The calculated mean nearest-neighbour distance and minimum direct gap of a set of crystals of space group Pn-3m

What follows is a set of 8 crystals of space group Pn-3m, with the mean nearest-neighbour distance and minimum direct gap of each worked out by calculation with PBEsol in GPAW.

```json
[
  {"crystal": "Ag2Se", "mean nearest-neighbour distance (Å)": 2.422, "minimum direct gap (eV)": 1.4},
  {"crystal": "Mg3As2", "mean nearest-neighbour distance (Å)": 2.668, "minimum direct gap (eV)": 0.7},
  {"crystal": "Mg3Sb2", "mean nearest-neighbour distance (Å)": 2.854, "minimum direct gap (eV)": 0.5},
  {"crystal": "Cu2S", "mean nearest-neighbour distance (Å)": 2.119, "minimum direct gap (eV)": 1.4},
  {"crystal": "Cu2Se", "mean nearest-neighbour distance (Å)": 2.235, "minimum direct gap (eV)": 1.6},
  {"crystal": "Ag2S", "mean nearest-neighbour distance (Å)": 2.309, "minimum direct gap (eV)": 1.7},
  {"crystal": "Li2O", "mean nearest-neighbour distance (Å)": 1.821, "minimum direct gap (eV)": 3.0},
  {"crystal": "Mg3P2", "mean nearest-neighbour distance (Å)": 2.590, "minimum direct gap (eV)": 1.1}
]
```

On the whole, crystals with a larger mean nearest-neighbour distance have a smaller minimum direct gap, though the rule is not strict. The trend is not without exceptions. The mean nearest-neighbour distance of Ag2S is larger than that of Cu2S, 2.309 Å compared with 2.119 Å, but the minimum direct gap of Ag2S is larger: 1.7 eV against 1.4 eV. No crystal in the table has a mean nearest-neighbour distance above that of Mg3Sb2, which comes to 2.854 Å, and none falls below that of Li2O, at 1.821 Å.